Below are the gap between filled and empty levels and defect formation energy of 7 point defects in crystals that contain oxygen. All values come from calculations with PBEsol in the unnamed plane-wave code.

| crystal | crystal structure | defect | gap between filled and empty levels (eV) | defect formation energy (eV) |
|---|---|---|---|---|
| SnO2 | Pbcn | Sn interstitial, cell of 49 atoms | 0.00 | 11.2 |
| ZnSiO3 | Cm | Si vacancy (4-fold site), cell of 29 atoms | 0.00 | 10.0 |
| LiLa2FeO6 | R-3 | Fe vacancy, cell of 39 atoms | 0.00 | 10.6 |
| LiBiO3 | R-3 | Bi vacancy, cell of 39 atoms | 0.07 | 10.1 |
| ZrHfSO3 | Pmm2 | S vacancy, cell of 23 atoms | 0.66 | 4.1 |
| LaYO3 | R32 | O vacancy (site 1 of 2), cell of 39 atoms | 0.72 | 6.6 |
| Y2ScAlO6 | R3 | Sc-on-Y antisite (site 2 of 2), cell of 40 atoms | 4.49 | 0.5 |

Crystals with a larger gap between filled and empty levels tend to have a lower defect formation energy, though not without exception. Compare the Bi vacancy in LiBiO3 with the Si vacancy in ZnSiO3: the gap between filled and empty levels is larger for the Bi vacancy in LiBiO3 (0.07 eV) than for the Si vacancy in ZnSiO3 (0.00 eV), while the defect formation energy of the Bi vacancy in LiBiO3 (10.1 eV) is higher than that of the Si vacancy in ZnSiO3 (10.0 eV). This is an exception to the tendency. Defect energies here are for neutral defects, with atoms exchanged with the pure elements.